## Films with (100) faces, mean nearest-neighbour distance and surface energy

This page lists the mean nearest-neighbour distance and surface energy of 9 films with (100) faces. I calculated all values with CHGNet 0.3.0 in the chgnet package.

| crystal | crystal structure | film | mean nearest-neighbour distance (Å) | surface energy (J/m²) |
|---|---|---|---|---|
| Ag3Sn(100) | Pmmn | 9.6 Å | 2.936 | 0.29 |
| NiPt(100) | C2/m | 17.4 Å | 2.569 | 1.24 |
| NdRh2Si2(100) | I4/mmm | 6.0 Å | 2.544 | 1.01 |
| NiCu(100) | C2/m | 13.6 Å | 2.462 | 1.58 |
| TiSi(100) | Pnma | 12.9 Å | 2.454 | 1.56 |
| FeNi(100) | P4/nmm | 3.7 Å | 2.411 | 1.96 |
| SnO2(100) | P4_2/mnm | 9.5 Å | 2.059 | 0.94 |
| Ti2BC(100) | P2_1/m | 13.1 Å | 2.019 | 1.45 |
| GeSnO4(100) | I-4m2 | 3.9 Å | 1.889 | 0.45 |

Knowing the mean nearest-neighbour distance of a crystal here tells you little about its surface energy. Of all entries, FeNi(100) has the highest surface energy, at 1.96 J/m², and Ag3Sn(100) has the lowest, at 0.29 J/m².